### Maximum atomic spin moment, degree of spin polarisation near the Fermi level and volume per atom of crystals that contain manganese

The maximum atomic spin moment, degree of spin polarisation near the Fermi level and volume per atom below were calculated for 8 crystals that contain manganese with PBEsol, using the unnamed code.

| crystal | max. spin moment of an atom (μB) | degree of spin polarisation (%) | volume per atom (Å³) |
|---|---|---|---|
| Li2MnO2 (Immm) | 2.485 | 100 | 9.594 |
| MnCrP2 (Pnnm) | 0.759 | 3 | 11.803 |
| HfMnGe (P-62m) | 2.226 | 16 | 15.486 |
| MnPbO2 (Cmcm) | 2.746 | 66 | 17.201 |
| Ba2Mn3As2O2 (I4/mmm) | 2.979 | 31 | 17.316 |
| SrMnTeO (Cmcm) | 3.012 | 21 | 22.369 |
| LiMnBi2 (P4/nmm) | 3.367 | 20 | 22.859 |
| MnCdBi2 (P4/nmm) | 3.521 | 38 | 23.887 |

At 3.521 μB, the maximum atomic spin moment of MnCdBi2 is the largest in the table. At 0.759 μB, that of MnCrP2 is the smallest. Where the maximum atomic spin moment is larger, the volume per atom is usually larger too. Not all crystals follow this. Li2MnO2 has a larger maximum atomic spin moment than MnCrP2 (2.485 μB against 0.759 μB) but a smaller volume per atom (9.594 Å³ against 11.803 Å³).